Films that contain copper and their work function and density of states near the Fermi level

Let's start with the table. It has 6 films that contain copper, and the work function and density of states near the Fermi level for each come from calculations with PBE in CP2K 2026.2. Before these calculations, the crystal structures had already been relaxed with PBEsol.

| crystal | crystal structure | film | work function (eV) | DOS within 0.2 eV of the Fermi level (states/eV per atom) |
|---|---|---|---|---|
| CuSnO2(100) | P4/nmm | 3.8 Å | 4.4 | 0.214 |
| AlNi2Cu(110) | Pmm2 | 4.2 Å | 4.8 | 0.724 |
| Co2Cu3(001) | Immm | 6.1 Å | 4.7 | 0.814 |
| Al9Ni2Cu7(10-10) | – | 7 Å, Ni at the surface | 4.4 | 0.354 |
| BaInCuH6(110) | F-43m | 10.8 Å | 3.8 | 0.170 |
| Ni2Cu3(10-11) | R-3m | 4.3 Å | 4.8 | 1.114 |

There's a tendency here. Where the work function is larger, the density of states near the Fermi level is usually higher as well. If you compare AlNi2Cu(110) with Co2Cu3(001), it goes against the trend. AlNi2Cu(110) has the larger work function (4.8 eV against 4.7 eV), and still its density of states near the Fermi level (0.724 states/eV per atom) is lower than that of Co2Cu3(001) (0.814 states/eV per atom). For the density of states near the Fermi level, the 3 crystals that contain nickel give a mean of 0.731 states/eV per atom, and all the others a mean of 0.399 states/eV per atom.